Here we have 7 sheets that contain molybdenum, and for each one the table lists the work function and mean nearest-neighbour distance, all calculated with LDA in SIESTA.

```
crystal	form	work function (eV)	mean nearest-neighbour distance (Å)
ReMoTe4	single layer	4.51	2.69
ReMoSe4	single layer	4.56	2.51
IrMoSe4	single layer	4.65	2.53
MoSnSe4	single layer	5.39	2.57
TaMoSe4	2 layers	5.76	2.55
MoSnS4	2 layers	5.97	2.43
NbMoS4	single layer	6.28	2.41
```

Nothing in the table has a mean nearest-neighbour distance above that of ReMoTe4, 2.69 Å, or below that of NbMoS4, 2.41 Å. Broadly, crystals with a larger work function have a smaller mean nearest-neighbour distance, though not every pair follows this. One exception is MoSnSe4 against ReMoSe4: MoSnSe4 has the larger work function (5.39 eV against 4.56 eV), yet its mean nearest-neighbour distance is larger, 2.57 Å against 2.51 Å.